# Calculated band gap, density and volume per atom of crystals of space group R-3

The following table holds 15 crystals of space group R-3. For each of them the band gap, density and volume per atom were calculated with vdW-DF-C09, and the program used was SIESTA 5.4.2. Keep in mind that such calculations cannot show whether every one of these crystals can be made, and some are known only on paper.

<table>
<tr><th>crystal</th><th>band gap (eV)</th><th>density (g/cm³)</th><th>volume per atom (Å³)</th></tr>
<tr><td>Ba2LaTaO6</td><td>3.6</td><td>7.20</td><td>15.929</td></tr>
<tr><td>CaCdC2O6</td><td>3.6</td><td>3.85</td><td>11.744</td></tr>
<tr><td>Ba2LaSbO6</td><td>3.5</td><td>6.49</td><td>16.151</td></tr>
<tr><td>Na2SnH6O6</td><td>3.1</td><td>3.21</td><td>9.205</td></tr>
<tr><td>Li2TaSbO6</td><td>2.6</td><td>6.42</td><td>10.668</td></tr>
<tr><td>Li2NbSbO6</td><td>2.4</td><td>5.03</td><td>10.704</td></tr>
<tr><td>ZnPtF6</td><td>2.2</td><td>6.57</td><td>11.831</td></tr>
<tr><td>CrCl3</td><td>1.6</td><td>3.15</td><td>20.877</td></tr>
<tr><td>Li2VSbO6</td><td>1.6</td><td>4.72</td><td>9.934</td></tr>
<tr><td>CoPtF6</td><td>0.2</td><td>6.57</td><td>11.631</td></tr>
<tr><td>Si</td><td>0.0</td><td>2.55</td><td>18.289</td></tr>
<tr><td>TiFeBi2O6</td><td>0.0</td><td>8.46</td><td>12.124</td></tr>
<tr><td>MnFeBi2O6</td><td>0.0</td><td>8.95</td><td>11.587</td></tr>
<tr><td>BaBiO3</td><td>0.0</td><td>7.82</td><td>16.755</td></tr>
<tr><td>VMnB2O6</td><td>0.0</td><td>4.16</td><td>8.913</td></tr>
</table>

For these crystals, the band gap does not rise or fall in any regular way with the density. Take Na2SnH6O6 and CrCl3: their densities (3.21 g/cm³ and 3.15 g/cm³) are close, while their band gaps (3.1 eV and 1.6 eV) are clearly apart.